Volume per atom, maximum zone-centre phonon frequency without LO shift, minimum optical phonon frequency and formation energy of crystals that contain titanium, computed values

The table below lists the volume per atom, maximum zone-centre phonon frequency without LO shift, minimum optical phonon frequency and formation energy of 16 crystals that contain titanium, all calculated with PET-OMAD-S in UPET.

| crystal | structure | volume per atom (Å³) | max. phonon at Γ, no LO shift (cm⁻¹) | min. optical phonon at Γ (cm⁻¹) | formation energy (eV/atom) |
|---|---|---|---|---|---|
| Ti5Pt3Si8 | Pm | 14.355 | 459.13 | 53 | -0.6802 |
| Zr5HfTi4Si6 | Amm2 | 17.020 | 363.98 | 72 | -0.9026 |
| TiNbWSi6 | P2 | 13.791 | 401.26 | 140 | -0.5806 |
| TiSi3C4 | Amm2 | 11.029 | 801.87 | 175 | -0.1239 |
| TiMoN | R3m | 11.883 | 594.58 | 188 | -0.9530 |
| Ti3PtGe4 | Pm | 15.802 | 308.52 | 74 | -0.5435 |
| TiNbC | R3m | 13.358 | 671.93 | 232 | -0.6373 |
| Ti2Ta2VC5 | R-3m | 10.078 | 707.45 | 93 | -0.7828 |
| HfTi2VSi4 | Pmm2 | 14.793 | 413.58 | 71 | -0.5169 |
| HfTi3Ge2 | I4mm | 16.553 | 321.09 | 108 | -0.6988 |
| TiVSi4 | Amm2 | 13.335 | 470.27 | 179 | -0.5410 |
| TiCuPtW | P4mm | 14.502 | 268.87 | 143 | -0.2032 |
| ZrTiC2 | R-3m | 11.315 | 691.45 | 218 | -0.8755 |
| TiVGe4 | F222 | 14.861 | 330.69 | 102 | -0.3848 |
| TiAl4 | I4/mmm | 16.059 | 291.29 | 76 | -0.1567 |
| Ti2TaC2N | P-3m1 | 10.053 | 697.70 | 159 | -1.2474 |

At one end of the range stands Zr5HfTi4Si6, whose volume per atom of 17.020 Å³ is the largest in the table, and at the other end Ti2TaC2N, with 10.053 Å³. The maximum zone-centre phonon frequency without LO shift and the volume per atom tend to move in opposite directions: where the maximum zone-centre phonon frequency without LO shift is higher, the volume per atom is mostly smaller.

This is not without exceptions. Zr5HfTi4Si6, whose maximum zone-centre phonon frequency without LO shift of 363.98 cm⁻¹ is higher than that of TiCuPtW (268.87 cm⁻¹), has a volume per atom of 17.020 Å³, which is larger than the 14.502 Å³ of TiCuPtW. Taken separately, the 5 crystals that contain carbon average 11.167 Å³ in volume per atom, and the rest average 14.814 Å³. The calculations do not establish that each of these crystals can be made, and some of them have so far existed only on paper.